**Computed distance to the site's neighbours and gap between filled and empty levels for cerium-doped crystals that contain oxygen**

For 7 cerium-doped crystals that contain oxygen, the distance to the site's neighbours and gap between filled and empty levels were calculated with PBEsol. The calculations were performed with the unnamed code, and the results are collected in the table.

| crystal | crystal structure | defect | mean distance to neighbours (Å) | gap between filled and empty levels (eV) |
|---|---|---|---|---|
| Y2O3 | Ia-3 | Ce-doped, cell of 40 atoms | 2.35 | 0.074 |
| Al2O3 | Pbcn | Ce-doped, cell of 40 atoms | 2.29 | 0.023 |
| ZrO2 | P2_1/c | Ce-doped, cell of 24 atoms | 2.26 | 2.111 |
| HfO2 | P2_1/c | Ce-doped, cell of 24 atoms | 2.26 | 2.069 |
| Ta2O5 | C2/c | Ce-doped, cell of 42 atoms | 2.22 | 0.000 |
| TiO2 | P4_2/mnm | Ce-doped, cell of 24 atoms | 2.20 | 1.848 |
| SrTiO3 | cubic perovskite | Ce-doped, cell of 40 atoms | 2.11 | 1.824 |

The largest gap between filled and empty levels in the table is found for Ce-doped ZrO2, at 2.111 eV, and the smallest for Ce-doped Ta2O5, at 0.000 eV. No clear relation between the gap between filled and empty levels and the distance to the site's neighbours is apparent in this table.